# Calculated lattice parameter c and formation energy for crystals of space group R32 that contain oxygen

Below are 7 crystals of space group R32 that contain oxygen with their lattice parameter c and formation energy. All values were calculated with PBE+D3(BJ) using VASP.

```
crystal	c (Å)	formation energy (eV/atom)
LiP2HO6	11.8394	-1.559
NaP2HO6	11.9023	-1.330
CuP2HO6	12.1492	-1.008
KP2HO6	12.2661	-1.052
AgP2HO6	12.2966	-0.785
LiAs2HO6	12.8318	-1.116
LiHN2O6	15.9598	0.886
```

The formation energy of LiHN2O6 is the highest in the table, at 0.886 eV/atom, and that of LiP2HO6 the lowest, at -1.559 eV/atom. Where the lattice parameter c is larger, the formation energy is mostly higher too. Compare LiAs2HO6 with CuP2HO6: the lattice parameter c is 12.8318 Å against 12.1492 Å, so larger for LiAs2HO6, while the formation energy of LiAs2HO6 is lower, -1.116 eV/atom against -1.008 eV/atom. With one element replaced by the next one down its group each time, the formation energy rises throughout: LiP2HO6 -1.559 eV/atom, NaP2HO6 -1.330 eV/atom, KP2HO6 -1.052 eV/atom.